# Crystals of three elements with their computed effective hole mass, band gap and effective electron mass

Listed are 11 crystals of three elements together with their effective hole mass, band gap and effective electron mass. The numbers come from calculations with PBEsol, run in GPAW. The crystal structures were relaxed beforehand with LDA, a different method from the one used for the values here.

| crystal | structure | hole mass (mₑ) | band gap (eV) | electron mass (mₑ) |
|---|---|---|---|---|
| AlGaO3 | R32 | 1.535 | 4.3 | 0.3 |
| ZrHf3O8 | P-4m2 | 1.137 | 4.3 | 0.9 |
| Sr2IBr3 | P-6m2 | 2.743 | 3.2 | 0.4 |
| Be6Te5Se | Cm | 0.278 | 3.1 | 0.3 |
| Zn4WO7 | F-43m | 1.946 | 2.6 | 1.1 |
| ScInN2 | R-3m | 0.398 | 1.8 | 0.7 |
| ScInN2 | P3m1 | 0.521 | 1.1 | 0.2 |
| HfSiC2 | P3m1 | 0.793 | 1.1 | 0.3 |
| LiGe3P3 | Pmc2_1 | 0.356 | 0.6 | 0.4 |
| InBN2 | P3m1 | 0.282 | 0.4 | 0.1 |
| Zn3TeS2 | P3m1 | 0.234 | 0.3 | 0.1 |

As a rough rule in this set, the larger the effective hole mass, the larger the band gap, with some pairs breaking the pattern. Compare ScInN2 (P3m1) with Be6Te5Se. The effective hole mass is 0.521 mₑ for ScInN2 (P3m1) and 0.278 mₑ for Be6Te5Se, so ScInN2 (P3m1) has the larger effective hole mass. Even so, its band gap is smaller: 1.1 eV against 3.1 eV.